Table of density of states near the Fermi level and work function for films with (001) faces

Listed here are 9 films with (001) faces with their density of states near the Fermi level and work function. These are calculated values, obtained with PBEsol in Quantum ESPRESSO 7.5, not measurements. The crystal structures were relaxed beforehand with PBE, a different method from the one used for the values here.

| crystal | crystal structure | film | DOS within 0.2 eV of the Fermi level (states/eV per atom) | work function (eV) |
|---|---|---|---|---|
| NbC(001) | – | 11 Å, Nb at the surface | 0.4 | 3.8 |
| TiSiGe(001) | C2/c | 6.5 Å | 1.0 | 4.0 |
| W2Mo(001) | Fmmm | 20.2 Å | 0.6 | 4.9 |
| NiSi(001) | P2_13 | 6.8 Å | 0.4 | 4.7 |
| ScN(001) | rock salt | 15.8 Å | 0.0 | 3.6 |
| Ta(001) | bcc | 10.0 Å | 0.9 | 3.9 |
| AlPt(001) | P2_13 | 9.8 Å | 0.3 | 4.6 |
| Cu(001) | fcc | 5.5 Å | 0.3 | 4.7 |
| TaB(001) | rock salt | 4.6 Å | 0.3 | 4.7 |

The density of states near the Fermi level does not follow the work function in any clear way across the crystals listed. The density of states near the Fermi level ranges from 0.0 states/eV per atom for ScN(001) to 1.0 states/eV per atom for TiSiGe(001).